## Net spin moments per atom of crystals that contain zinc

For 13 crystals that contain zinc, the net spin moments per atom were obtained from SCAN calculations carried out in VASP, and the results are compiled below. All calculations were carried out on structures previously relaxed with PBEsol. The values of the mean atomic mass are derived from the composition alone and are not results of the calculations. Whether all of these crystals can be synthesised is not established by calculations of this kind, and some are known only in theory.

```
crystal	net moment per atom (μB)	mean atomic mass (u)
ZnCoSO (P3m1)	0.75	43
La2Zn2CoNi7 (P-6m2)	0.18	73
Eu2ZnAl3 (R-3m)	2.37	75
LaMnZn2 (P4/mmm)	0.89	81
ZnCo (WC type)	0.88	62
LaZnCo4 (P-6m2)	0.87	73
Mn3ZnO4 (R-3m)	1.88	37
ZnCr2O4 (spinel)	0.86	33
ZnCoO2 (R-3m)	0.75	39
GdZn2 (cubic Laves)	0.00	96
MnZnO2 (Cm)	0.00	38
Mn2ZnS3 (Immm)	1.65	45
LaZnCo3Ni (P-6m2)	0.67	73
```

The mean atomic masses are not ordered in any evident manner by the net spin moments per atom. Similar net spin moments per atom are obtained for LaZnCo4 and ZnCr2O4 (0.87 μB against 0.86 μB), whereas their mean atomic masses are clearly distinct (73 u against 33 u).